For 10 crystals that contain zirconium I calculated the shear modulus, mean nearest-neighbour distance, elastic constant C13 and Poisson's ratio with MACE-MPA-0, using MACE. The results are in the table below.

| crystal | shear modulus (GPa) | mean nearest-neighbour distance (Å) | C13 (GPa) | Poisson's ratio |
|---|---|---|---|---|
| Zr6TiTe2 (P-62m) | 40.8 | 2.86 | 87.59 | 0.3317 |
| Ba2Zr3SnO9 (P4/mmm) | 55.4 | 2.29 | 87.84 | 0.3412 |
| ZrCoNiSi2 (I-4m2) | 94.4 | 2.38 | 140.67 | 0.2713 |
| ZrHf2NbO8 (R3m) | 95.1 | 2.18 | 226.61 | 0.3366 |
| Zr3HfW2N6 (P-3m1) | 101.7 | 2.24 | 207.23 | 0.3261 |
| Zr2PC (P4/mmm) | 106.1 | 2.51 | 45.20 | 0.2205 |
| Zr3MoN4 (P-6m2) | 121.9 | 2.26 | 137.04 | 0.2699 |
| ZrHf2Ti2N5 (R-3m) | 133.8 | 2.20 | 181.78 | 0.2801 |
| ZrTiCN (P4/mmm) | 166.4 | 2.24 | 108.28 | 0.2292 |
| ZrTaNb2N4 (P3m1) | 170.4 | 2.22 | 210.47 | 0.2773 |

As a rule, the higher the elastic constant C13, the smaller the mean nearest-neighbour distance, although the trend is not strict. One exception is ZrCoNiSi2: its elastic constant C13 is higher than that of ZrTiCN (140.67 GPa against 108.28 GPa), yet its mean nearest-neighbour distance is larger (2.38 Å against 2.24 Å). The largest mean nearest-neighbour distance in the table belongs to Zr6TiTe2 (2.86 Å), the smallest to ZrHf2NbO8 (2.18 Å).